Below are 8 crystals that contain antimony. For each, band gap and formation energy were computed with HSE06 in the unnamed plane-wave code.

| crystal | structure | band gap (eV) | formation energy (eV/atom) |
|---|---|---|---|
| InAg4Sn2Sb | I4/mmm | 0.0 | 0.2204 |
| NiAuSnSb | P3m1 | 0.0 | -0.2141 |
| GaNi4Sn2Sb | I4/mmm | 0.0 | 0.0604 |
| In2Ag2SnSb | P-4m2 | 0.0 | 0.0335 |
| AlGa3GeSb2Te | Cm | 0.9 | -0.2540 |
| Al3GaGeSb2Te | Cm | 1.3 | -0.2698 |
| RbGaSbH | P3m1 | 1.3 | -0.3816 |
| Zn3Al3Sb2AsSe3 | Cm | 1.4 | -0.6175 |

Where the formation energy is higher, the band gap is mostly smaller.